Listed below are 9 crystals of two elements together with their mean nearest-neighbour distance and density, as calculated in UPET at the PET-OMat-S level.

```
crystal   structure  mean nearest-neighbour distance (Å)  density (g/cm³)
Nb2N          P-31m                                 2.18              8.0
Hf4N3        I4/mmm                                 2.23             13.5
CrGa4         Im-3m                                 2.46              6.0
MgSe         P6_3mc                                 2.60              3.2
Al2Cu        I4/mmm                                 2.64              4.5
V2Al5        P4/mbm                                 2.68              3.6
GeSn           C2/m                                 2.77              6.7
ScIr3    Cu3Au type                                 2.79             16.8
GdP       rock salt                                 2.87              6.6
```

The density and the mean nearest-neighbour distance show no obvious connection across these crystals. The highest density in the table belongs to ScIr3, at 16.8 g/cm³, and the lowest to MgSe, at 3.2 g/cm³.